**Crystals of two elements: density of states near the Fermi level, maximum zone-centre phonon frequency without LO shift, Fermi velocity and mean nearest-neighbour distance**

For 6 crystals of two elements, the density of states near the Fermi level, maximum zone-centre phonon frequency without LO shift, Fermi velocity and mean nearest-neighbour distance were calculated with PBE+D3(BJ). The calculations were done in GPAW. The table shows the results.

| crystal | structure | DOS within 0.2 eV of the Fermi level (states/eV per atom) | max. phonon at Γ, no LO shift (cm⁻¹) | mean Fermi velocity (×10⁵ m/s) | mean nearest-neighbour distance (Å) |
|---|---|---|---|---|---|
| SnSb | rock salt | 0.431 | 89.23 | 13.660 | 3.0422 |
| CdAg | CsCl type | 0.251 | 140.88 | 14.569 | 2.8738 |
| PtSb2 | P-3m1 | 0.508 | 152.14 | 9.998 | 2.6882 |
| TiTe2 | CdI2 type | 0.474 | 281.46 | 4.552 | 2.7444 |
| Li3Hg | Fm-3m | 0.394 | 380.94 | 8.221 | 2.7560 |
| NbS2 | R-3m | 0.565 | 403.73 | 4.558 | 2.4664 |

The highest Fermi velocity in the table belongs to CdAg (14.569 ×10⁵ m/s). The lowest Fermi velocity belongs to TiTe2 (4.552 ×10⁵ m/s). The maximum zone-centre phonon frequency without LO shift and the Fermi velocity seem to move in opposite directions. There may be exceptions to this. The trend does not hold for CdAg and SnSb. CdAg has a maximum zone-centre phonon frequency without LO shift of 140.88 cm⁻¹, while SnSb has 89.23 cm⁻¹. However, CdAg has a Fermi velocity of 14.569 ×10⁵ m/s, which is higher than the 13.660 ×10⁵ m/s of SnSb.